We computed Fermi velocity, volume per atom, density of states near the Fermi level and density with PBE+rVV10L in VASP for 6 elemental crystals, and the table gives the results.

| crystal | mean Fermi velocity (×10⁵ m/s) | volume per atom (Å³) | DOS within 0.2 eV of the Fermi level (states/eV per atom) | density (g/cm³) |
|---|---|---|---|---|
| Pd (fcc) | 2.84 | 15.1 | 2.2 | 11.738 |
| Ti (fcc) | 3.42 | 17.2 | 1.7 | 4.630 |
| Pd (bcc) | 4.66 | 15.2 | 1.3 | 11.636 |
| Bi (Pm-3m) | 16.62 | 34.5 | 0.6 | 10.050 |
| Ge (Pm-3m) | 14.17 | 19.9 | 0.5 | 6.071 |
| W (bcc) | 7.98 | 16.1 | 0.4 | 19.017 |

As a rule, crystals with a larger volume per atom here also have a higher Fermi velocity, though not every pair follows it. The tendency does not hold for Ti compared with Pd (bcc). Although the volume per atom of Ti is larger, at 17.2 Å³ against 15.2 Å³, its Fermi velocity of 3.42 ×10⁵ m/s is lower than the 4.66 ×10⁵ m/s of Pd (bcc). The largest volume per atom in the table belongs to Bi (34.5 Å³), the smallest to Pd (fcc) (15.1 Å³).